Crystals of space group C2/m that contain oxygen: electronic permittivity, density and static permittivity

This exercise uses 9 crystals of space group C2/m that contain oxygen. Their electronic permittivity, density and static permittivity come from calculations with PBEsol in the unnamed plane-wave code. Unlike the other values, the mean atomic mass follows directly from the formula.

```
crystal     electronic relative permittivity  density (g/cm³)  mean atomic mass (u)  static relative permittivity
CsTlO                                   5.26            7.124                   118                         11.59
Y2ScAu3O6                               6.31            8.255                    76                         13.50
Ga2O3                                   4.18            5.895                    37                         11.85
Y2InCu3O6                               5.24            5.475                    48                         10.85
V2CdO6                                  4.64            4.110                    34                         12.04
Y2ScAg3O6                               5.46            5.834                    54                         11.75
Al2Ga2SnO8                              3.63            5.014                    34                          9.68
ZrO2                                    4.34            4.644                    41                         15.43
CaMgCdO3                                3.95            4.423                    37                         10.69
```

Y2ScAu3O6 has the highest density in the table, 8.255 g/cm³. The lowest density belongs to V2CdO6, with 4.110 g/cm³. Crystals with a higher density mostly have a higher mean atomic mass as well. Ga2O3 has a higher density than Y2InCu3O6 (5.895 g/cm³ against 5.475 g/cm³). Yet its mean atomic mass is lower: 37 u against 48 u. The volume per atom of Y2InCu3O6 is 14.6 Å³, and that of Ga2O3 is 10.6 Å³. Density is mean atomic mass over volume per atom. The larger volume more than makes up for the heavier atoms, so Y2InCu3O6 is the less dense of the two. The tendency fails for Al2Ga2SnO8 and CaMgCdO3 too. For Al2Ga2SnO8, the density is 5.014 g/cm³. For CaMgCdO3, it is 4.423 g/cm³. So Al2Ga2SnO8 has the higher density. But the mean atomic mass of Al2Ga2SnO8 is 34 u, and that of CaMgCdO3 is 37 u. The mean atomic mass of Al2Ga2SnO8 is therefore lower. Consider the volumes. Each atom in CaMgCdO3 takes up 14.1 Å³, against 11.2 Å³ in Al2Ga2SnO8. That is why CaMgCdO3 is the less dense crystal even though its atoms are heavier. Density is mean atomic mass over volume per atom. Take the 3 crystals that contain yttrium. Their density is 6.521 g/cm³ on average. The remaining crystals average 5.202 g/cm³. The calculations say nothing about whether each crystal can actually be made. Some of them exist only on paper.